### Band gaps of crystals that contain sulfur, as calculated

For 15 crystals that contain sulfur we calculated the band gaps with revPBE in ABINIT 10.8.3, and the table collects the results. Before any of this, the structures had already been relaxed with PBEsol. The column with the mean atomic mass needs no calculation at all. You can read it off the formula.

```
crystal      structure  mean atomic mass (u)  band gap (eV)
LiAlS2            P3m1                 24.51          1.590
MgAl2S4         spinel                 29.50          2.647
Al2S3             R-3c                 30.03          2.524
Be4CdS5          I-4m2                 30.88          2.912
MgAl4CdS8        F-43m                 35.79          2.648
Al3InS6             R3                 38.81          2.286
Al2CdS4         spinel                 42.09          2.693
Li2GePbS4          I-4                 52.74          1.384
Zn4CdS5          I-4m2                 53.42          2.015
BaSrCaReS6         I-4                 64.36          0.000
In2S3             R-3c                 65.16          0.636
Cd3HgSe3S          R3m                100.85          0.407
Cd3HgTeSe2S         Cm                106.93          0.293
Cd3HgTe2SeS         Cm                113.01          0.284
Cd3HgTe3S          R3m                119.08          0.409
```

- The band gap spans from 0.000 eV for BaSrCaReS6 up to 2.912 eV for Be4CdS5.
- Roughly speaking, the crystals with the larger band gap are the ones with the lower mean atomic mass, though there are exceptions.
- Al2CdS4 and LiAlS2 go against the trend. Al2CdS4 has the larger band gap of the two (2.693 eV versus 1.590 eV), but its mean atomic mass of 42.09 u is higher than the 24.51 u we get for LiAlS2.
- Comparing Cd3HgTe3S with BaSrCaReS6 likewise goes against the trend. With 0.409 eV, Cd3HgTe3S has a larger band gap than BaSrCaReS6 at 0.000 eV, but Cd3HgTe3S ends up with a mean atomic mass of 119.08 u, which is higher than the 64.36 u we get for BaSrCaReS6.
- If we split the table, the 4 crystals that contain mercury average 0.348 eV in band gap, and the others average 1.940 eV.

Whether all of these crystals can be made is not something these calculations show. Some exist only on paper.